### Calculated mean nearest-neighbour distance and band gap of crystals of space group R3

The following table gives the mean nearest-neighbour distance and band gap of 7 crystals of space group R3. Every value in it was calculated with r2SCAN+SOC in the unnamed code.

```
crystal    mean nearest-neighbour distance (Å)  band gap (eV)
Li7TaO6                                 1.9157           4.97
Li7SbO6                                 1.9162           4.57
Li7NbO6                                 1.9175           4.26
LiTi2BiO6                               1.9300           2.96
Li7BiO6                                 1.9268           2.75
Ga7Sb3P4                                2.4262           1.18
Ga7Sb3As4                               2.4992           0.46
```

Of the crystals in the table, Ga7Sb3As4 has the largest mean nearest-neighbour distance (2.4992 Å) and Li7TaO6 the smallest (1.9157 Å). Where the mean nearest-neighbour distance is larger, the band gap is mostly smaller. I would point to LiTi2BiO6 and Li7BiO6 as a case that goes against this. Although LiTi2BiO6 has the larger mean nearest-neighbour distance (1.9300 Å, compared with 1.9268 Å), its band gap (2.96 eV) is larger than that of Li7BiO6 (2.75 eV). A near match in mean nearest-neighbour distance, 1.9162 Å for Li7SbO6 and 1.9268 Å for Li7BiO6, does not carry over to the band gap, which is 4.57 eV and 2.75 eV.